## Band gaps for a set of crystals of space group P3m1

This table holds calculated band gaps for 7 crystals of space group P3m1. The method is r2SCAN+SOC, the program VASP 6.6.1. All structures had first been relaxed, using PBEsol. Mean atomic masses are taken from the formulas, not from the calculations.

```
crystal	mean atomic mass (u)	band gap (eV)
GeSn	95.7	0.000
PtTeSe	133.9	0.000
SiGe5	65.2	0.554
ScInN2	46.9	1.860
ScGaN2	35.7	2.628
Al2GaN3	27.6	3.508
ScAlN2	25.0	3.714
```

Mean atomic mass and band gap tend to move in opposite directions, a higher mean atomic mass mostly paired with a smaller band gap. The series ScAlN2 3.714 eV, ScGaN2 2.628 eV, ScInN2 1.860 eV replaces one element by the next in its group, and each step lowers the band gap.